## Point defects in crystals that contain sulfur: calculated defect formation energy, maximum shift of a host atom, maximum gap near the Fermi level and outward shift of the neighbours

Calculated defect formation energy, maximum shift of a host atom, maximum gap near the Fermi level and outward shift of the neighbours are given below for 10 point defects in crystals that contain sulfur. All values were obtained with LDA using GPAW 26.7.0.

```
crystal,crystal structure,defect,defect formation energy (eV),max. shift of a host atom (Å),max. gap near the Fermi level (eV),mean outward shift of neighbours (Å)
W2MoS6,–,"Mo-on-W antisite (site 1 of 2), sheet, cell of 27 atoms",-0.2,0.004,1.9,0.00
SiGeSe2S2,C2,"Ge-on-Si antisite, cell of 30 atoms",0.8,0.096,1.4,0.09
Li2S,antifluorite,"Li vacancy, cell of 47 atoms",1.3,0.159,3.2,0.11
ZnS,P6_3mc,"Zn vacancy (site 2 of 3), cell of 35 atoms",2.3,0.134,1.9,-0.10
Pt3Se5S,–,"Pt-on-Se antisite (site 3 of 5), sheet, cell of 27 atoms",2.3,0.033,1.3,0.00
AlGa2InS6,R3,"S vacancy (site 2 of 2), cell of 29 atoms",2.5,1.016,1.0,-0.05
MoS2,–,"S-on-Mo antisite, sheet, cell of 36 atoms",2.6,0.106,0.6,0.06
WS2,–,"W vacancy, sheet, cell of 35 atoms",7.3,0.050,0.9,0.02
HfSeS,–,"Hf vacancy, sheet, cell of 35 atoms",7.8,0.261,0.7,0.10
ZrS2,–,"S-on-Zr antisite, sheet, cell of 36 atoms",8.5,0.189,1.2,-0.10
```

On the whole, the maximum gap near the Fermi level tends to be smaller where the defect formation energy is higher. The S-on-Zr antisite in ZrS2 does not follow this pattern: its defect formation energy is higher than that of the S-on-Mo antisite in MoS2 (8.5 eV against 2.6 eV), yet its maximum gap near the Fermi level is larger (1.2 eV against 0.6 eV). Of the crystals listed, the Li vacancy in Li2S has the largest maximum gap near the Fermi level (3.2 eV) and the S-on-Mo antisite in MoS2 the smallest (0.6 eV).